optB88-vdW calculations in SIESTA give the densities of states near the Fermi level of the 13 crystals that contain cobalt listed here. The structures were relaxed beforehand with PBEsol. Unlike the other columns, the mean atomic mass comes from the formula alone.

| crystal | DOS within 0.2 eV of the Fermi level (states/eV per atom) | mean atomic mass (u) |
|---|---|---|
| Co3Ru (R-3m) | 1.380 | 69.47 |
| Co3Pd (C2/m) | 1.002 | 70.80 |
| MnFeCo3Pd3 (P4mm) | 0.981 | 75.86 |
| Al2CoNi (P2_1) | 0.753 | 42.90 |
| CoIrSi (P6_3/mmc) | 0.660 | 93.08 |
| CoPtSi2 (P4/mmm) | 0.598 | 77.55 |
| CoSiGe (P6_3/mmc) | 0.581 | 53.22 |
| CoNiPd2O4 (P2/m) | 0.529 | 49.31 |
| CoPtSi (half-Heusler) | 0.507 | 94.03 |
| Al4CoNiRh2 (I4mm) | 0.442 | 53.92 |
| Al6Co (I4/mmm) | 0.433 | 31.55 |
| CoNi3Si4 (Pm) | 0.259 | 43.42 |
| CoPtSiGe (P2_1/m) | 0.220 | 88.68 |

Of all entries, Co3Ru has the highest density of states near the Fermi level (1.380 states/eV per atom) and CoPtSiGe the lowest (0.220 states/eV per atom). The mean atomic mass does not follow the density of states near the Fermi level in any clear way here. The 6 crystals that contain silicon have a mean density of states near the Fermi level of 0.471 states/eV per atom, the others one of 0.789 states/eV per atom.